**Maximum gap near the Fermi level and defect formation energy of point defects in crystals that contain lead**

Below are 10 point defects in crystals that contain lead with their maximum gap near the Fermi level and defect formation energy. The values come from calculations with PBEsol, run in Quantum ESPRESSO.

| crystal | crystal structure | defect | max. gap near the Fermi level (eV) | defect formation energy (eV) |
|---|---|---|---|---|
| ZrTiPb2O6 | P4mm | Zr-on-Pb antisite (site 2 of 2), cell of 30 atoms | 2.448 | −1.75 |
| Pb5Te2Se3 | R-3m | Cu interstitial, cell of 31 atoms | 0.360 | 1.10 |
| CdPbSeS | R3m | O interstitial, cell of 29 atoms | 0.660 | −0.72 |
| Pb4Te2SeS | Pmm2 | Pb vacancy (site 3 of 4), cell of 31 atoms | 0.235 | 2.11 |
| SrTi2PbO6 | Amm2 | O interstitial, cell of 31 atoms | 1.719 | 1.43 |
| GePbC2 | P-4m2 | Pb vacancy, cell of 31 atoms | 0.302 | 4.19 |
| NbAlPb2O6 | Pmm2 | Pb vacancy, cell of 29 atoms | 1.308 | 3.94 |
| SnPb4TeSe4 | R3m | Sn interstitial, cell of 31 atoms | 0.393 | 2.45 |
| PbTiO3 | P4mm | O vacancy (next to 2 Ti), +2% biaxial strain in the (001) plane, cell of 39 atoms | 1.389 | 4.80 |
| Sc2SnPbO6 | R3 | Sc vacancy (site 2 of 2), cell of 29 atoms | 1.166 | 9.66 |

There is no clear link between the defect formation energy and the maximum gap near the Fermi level here. The largest value of the maximum gap near the Fermi level is 2.448 eV, for the Zr-on-Pb antisite in ZrTiPb2O6. The smallest is 0.235 eV, for the Pb vacancy in Pb4Te2SeS.